## Table of maximum atomic spin moment and degree of spin polarisation near the Fermi level, crystals that contain bismuth

Listed: maximum atomic spin moment and degree of spin polarisation near the Fermi level of 8 crystals that contain bismuth. All values were calculated with PBE+D3(BJ) in VASP.

```
crystal     structure  max. spin moment of an atom (μB)  degree of spin polarisation (%)
TiIn2Bi2As      P-6m2                              1.05                            80.94
VBiSe4             Cm                              0.33                             9.13
VBiSe4           P3m1                              1.33                            41.95
VBiSe2O2        P-6m2                              0.38                            25.70
VBiSe4           P2/m                              0.65                            46.13
VBiAs2Cl2          Pm                              1.73                            22.32
TiCuBi2O6        P4mm                              0.60                            98.92
VBiTe4           P2/m                              1.18                            33.73
```

The maximum atomic spin moment is of no clear help in judging the degree of spin polarisation near the Fermi level for these crystals. Averaged over the 4 crystals that contain selenium, the maximum atomic spin moment is 0.67 μB. Over the remaining crystals it is 1.14 μB. The largest maximum atomic spin moment in the table is found for VBiAs2Cl2 (1.73 μB), the smallest for VBiSe4 (Cm) (0.33 μB).

It is not shown by these calculations that all of the crystals can be made. Some exist only on paper.